The table lists 6 thallium-doped crystals with their distance to the site's neighbours and change in volume per atom. All values were calculated with r2SCAN+rVV10 in the unnamed plane-wave code.

| crystal | crystal structure | defect | mean distance to neighbours (Å) | change in volume (%) |
|---|---|---|---|---|
| AlAgO2 | P6_3/mmc | Tl-doped, cell of 32 atoms | 2.157 | 5.582 |
| WSi2 | P6_222 | Tl-doped, cell of 27 atoms | 2.724 | 3.206 |
| SnO | P4/nmm | Tl-doped, cell of 32 atoms | 2.551 | -0.328 |
| In3AgP2Se2 | P-4m2 | Tl-doped, cell of 32 atoms | 2.598 | 0.389 |
| GeSb2Te4 | R3m | Tl-doped, cell of 28 atoms | 3.022 | 1.003 |
| SiSn6O8 | F-43m | Tl-doped, cell of 30 atoms | 2.364 | -1.291 |

The largest distance to the site's neighbours belongs to Tl-doped GeSb2Te4, at 3.022 Å. The smallest belongs to Tl-doped AlAgO2, at 2.157 Å. Across these crystals, the change in volume per atom says little about the distance to the site's neighbours. Of the crystals in the table, 3 contain oxygen. They average 2.357 Å in distance to the site's neighbours. The remaining crystals average 2.781 Å.